Calculated mean nearest-neighbour distance, bulk modulus, Young's modulus and formation energy for 11 crystals of three elements. Method SevenNet-0, program SevenNet.

| crystal | structure | mean nearest-neighbour distance (Å) | bulk modulus (GPa) | Young's modulus (GPa) | formation energy (eV/atom) |
|---|---|---|---|---|---|
| Ti3SiSe8 | C2/m | 2.487 | 39 | 68 | -0.80 |
| Cd3Se2S | I-4m2 | 2.636 | 47 | 38 | -0.63 |
| Ce2TeS2 | P-3m1 | 2.905 | 49 | 52 | -1.85 |
| LiSc4Pb | P-6m2 | 2.990 | 55 | 24 | -0.12 |
| Al3SbAs2 | I-4m2 | 2.520 | 60 | 65 | -0.38 |
| MgGeO3 | C2/m | 1.818 | 114 | 161 | -2.18 |
| Ce2Ni5Cu5 | Amm2 | 2.525 | 129 | 106 | -0.26 |
| Si2PbN4 | I-42d | 1.820 | 151 | 151 | -0.29 |
| Ti2WSi2 | P4/mbm | 2.508 | 172 | 165 | -0.74 |
| Mn5CoSi6 | Immm | 2.287 | 204 | 168 | -0.32 |
| CrMoC2 | R-3m | 2.114 | 251 | 113 | 0.07 |

In most rows a higher Young's modulus goes with a smaller mean nearest-neighbour distance. Counterexample: Young's modulus of Ti2WSi2 is higher than that of CrMoC2 (165 GPa, 113 GPa), yet the mean nearest-neighbour distance of Ti2WSi2 is larger (2.508 Å, 2.114 Å). Of all entries, LiSc4Pb has the largest mean nearest-neighbour distance and MgGeO3 the smallest (2.990 Å and 1.818 Å).